### Computed band gap and volume per atom of crystals that contain barium

We calculated the band gap and volume per atom of 8 crystals that contain barium with r2SCAN. The calculations were run in the unnamed code, and the results are collected in the table below. Unlike the other columns, the mean atomic mass was not calculated but simply taken from the formula. It should be kept in mind that not every crystal listed here is known to be makeable. Some have so far been studied only in calculations.

```
crystal	mean atomic mass (u)	band gap (eV)	volume per atom (Å³)
BaHfAs2 (R-3m)	116	0.00	26.6
Ba2Sr7 (P-3m1)	99	0.00	57.5
BaS (P6_3/mmc)	85	2.90	40.0
BaSrCd4P4 (C2/m)	80	1.17	24.9
BaPbO3 (Imma)	79	0.29	15.8
Ba3Ti2SnO9 (Cmmm)	51	2.68	13.2
BaLaCu2O6 (P4/mmm)	50	0.00	11.8
BaLaTi2O6 (Fm-3m)	47	0.00	12.4
```

No clear connection between the band gap and the volume per atom can be seen in these data.